For 7 crystals of the CsCl type that contain antimony I computed lattice parameter a and density at the PBEsol level in Quantum ESPRESSO 7.5. The table gives the values. The mean atomic mass is given by the formula and was not part of the calculations.

| crystal | a (Å) | density (g/cm³) | mean atomic mass (u) |
|---|---|---|---|
| GeSb | 3.532 | 7.3 | 97.2 |
| SbAs | 3.532 | 7.4 | 98.3 |
| YSb | 3.748 | 6.6 | 105.3 |
| InSb | 3.728 | 7.6 | 118.3 |
| SnSb | 3.734 | 7.7 | 120.2 |
| HfSb | 3.503 | 11.6 | 150.1 |
| BiSb | 3.836 | 9.7 | 165.4 |

- I find the highest density for HfSb (11.6 g/cm³) and the lowest for YSb (6.6 g/cm³).
- On the whole, a higher density goes with a higher mean atomic mass in this table.
- An exception is GeSb: its density (7.3 g/cm³) is higher than that of YSb (6.6 g/cm³), yet its mean atomic mass (97.2 u) is lower than that of YSb (105.3 u).
- The volume per atom of YSb is 26.319 Å³, that of GeSb is 22.031 Å³. Because density is mean atomic mass divided by this volume, the roomier packing of YSb makes it the less dense crystal, even though its atoms are heavier.